Listed below are the volume per atom and density of 14 crystals that contain tellurium, each of them calculated at the PBE+D3(BJ) level with Quantum ESPRESSO 7.5.

| crystal | structure | volume per atom (Å³) | density (g/cm³) |
|---|---|---|---|
| HgTe | P3_221 | 30.244 | 9.01 |
| Bi2TeI | R-3m | 36.370 | 7.68 |
| BiSb3Te6 | R3m | 31.943 | 6.97 |
| ZnHgTeSe | R3m | 28.675 | 6.84 |
| InCuTe2 | P-4m2 | 26.663 | 6.75 |
| GaTlTeSe | R3m | 29.818 | 6.69 |
| BiTeCl | P6_3mc | 32.246 | 6.39 |
| GeTe2 | P4_2/nmc | 30.789 | 5.89 |
| ZnCd2Te3 | I-4m2 | 32.329 | 5.76 |
| Cd2TeSe | P3m1 | 31.657 | 5.66 |
| AlGaIn2Te2Se2 | Pm | 29.495 | 5.20 |
| Ga4TeSe2S | R3m | 24.904 | 4.97 |
| MgTe | wurtzite | 32.963 | 3.83 |
| Al4TeSe2S | R3m | 25.088 | 3.52 |

The highest density in the table is found for HgTe, namely 9.01 g/cm³, and the lowest for Al4TeSe2S, namely 3.52 g/cm³. No clear relation between the volume per atom and the density emerges from these results. Density is obtained by dividing the mean atomic mass by the volume per atom. When the mass is given in u and the volume in Å³, the quotient multiplied by 1.6605 yields the density in g/cm³. Although the volume per atom of HgTe (30.244 Å³) is almost identical to that of GaTlTeSe (29.818 Å³), the two differ markedly in density, with 9.01 g/cm³ against 6.69 g/cm³.